**Density, effective hole mass and effective electron mass for a set of crystals that contain zinc**

Given below are density, effective hole mass and effective electron mass of 8 crystals that contain zinc, as calculated with LDA using CP2K.

\begin{tabular}{lrrr}
\hline
crystal & density (g/cm³) & hole mass (mₑ) & electron mass (mₑ) \\
\hline
MgZnSiGeP4 (I-4) & 3.3 & 0.328 & 0.49 \\
CaZnO2 (Cmmm) & 3.9 & 3.639 & 0.34 \\
Zn2SiGeP4 (I-4) & 3.9 & 0.268 & 0.56 \\
Mg2ZnCdO4 (P3m1) & 4.8 & 0.932 & 0.21 \\
Zn2SeS (Cm) & 5.0 & 0.324 & 0.13 \\
MgZn2CdO4 (P1) & 5.2 & 0.538 & 0.17 \\
ZnCd2HgS4 (Pm) & 5.6 & 0.225 & 0.08 \\
Zn5Te4S (R3m) & 5.6 & 0.193 & 0.12 \\
\hline
\end{tabular}

Averaged over the 3 crystals that contain sulfur, the density is 5.4 g/cm³. Over the remaining crystals it is 4.2 g/cm³. Where the effective electron mass is larger, the density is usually lower. Compare Zn2SiGeP4 (effective electron mass 0.56 mₑ, density 3.9 g/cm³) with MgZnSiGeP4 (effective electron mass 0.49 mₑ, density 3.3 g/cm³). Zn2SiGeP4 has the larger effective electron mass, yet the higher density.